Calculated band gaps of crystals of space group I-42d

For 13 crystals of space group I-42d I calculated the band gaps with LAK, running the calculations in VASP. The table lists the results. The structures used here had already been relaxed with r2SCAN. The mean atomic mass is not a result of the calculations. It follows directly from each formula.

\begin{tabular}{lrr}
\hline
crystal & band gap (eV) & mean atomic mass (u) \\
\hline
BaGeH2O4 & 4.975 & 34.5 \\
ZnBeS2 & 3.984 & 34.6 \\
InAlN2 & 2.175 & 42.5 \\
ZnSiP2 & 1.936 & 38.9 \\
KGaTe2 & 1.924 & 91.0 \\
ZnGeP2 & 1.791 & 50.0 \\
ZnSnP2 & 1.756 & 61.5 \\
BeSiAs2 & 1.635 & 46.7 \\
CuInS2 & 0.675 & 60.6 \\
ZnSnSb2 & 0.364 & 106.9 \\
SiPbP2 & 0.341 & 74.3 \\
SiSnP2 & 0.000 & 52.2 \\
Sn3Pb & 0.000 & 140.8 \\
\hline
\end{tabular}

Replacing one element by the next one down its group lowers the band gap each time: ZnSiP2 1.936 eV, ZnGeP2 1.791 eV, ZnSnP2 1.756 eV. I see a tendency for crystals with a higher mean atomic mass to have a smaller band gap, with some exceptions. KGaTe2 has a higher mean atomic mass than SiSnP2 (91.0 u against 52.2 u), yet its band gap is larger (1.924 eV against 0.000 eV). Averaged over the 4 crystals that contain tin, the band gap is 0.530 eV. For the rest it is 2.160 eV.